## Calculated mean nearest-neighbour distance, Drude plasma energy and product of resistivity and mean free path of crystals of space group Immm

This table collects calculated mean nearest-neighbour distance, Drude plasma energy and product of resistivity and mean free path for 8 crystals of space group Immm, obtained with PBE as implemented in Quantum ESPRESSO.

| crystal | mean nearest-neighbour distance (Å) | Drude plasma energy (eV) | resistivity × mean free path (×10⁻¹⁶ Ω m²) |
|---|---|---|---|
| ZrTiB4 | 2.013 | 3.976 | 22.6 |
| MgScB4 | 2.015 | 3.481 | 22.2 |
| MgHfB4 | 2.027 | 4.677 | 14.4 |
| Zr2TiN3 | 2.219 | 7.403 | 7.1 |
| VNi2 | 2.524 | 5.192 | 6.9 |
| PtRu2 | 2.661 | 6.825 | 6.3 |
| Ni2Pt | 2.575 | 6.280 | 5.3 |
| IrRu2 | 2.696 | 9.165 | 4.3 |

There is a tendency for the product of resistivity and mean free path to be smaller where the mean nearest-neighbour distance is larger. Compared with Ni2Pt, PtRu2 has the larger mean nearest-neighbour distance (2.661 Å against 2.575 Å), but its product of resistivity and mean free path, 6.3 ×10⁻¹⁶ Ω m², is larger than the 5.3 ×10⁻¹⁶ Ω m² of Ni2Pt. For mean nearest-neighbour distance, the extremes are IrRu2 with 2.696 Å and ZrTiB4 with 2.013 Å.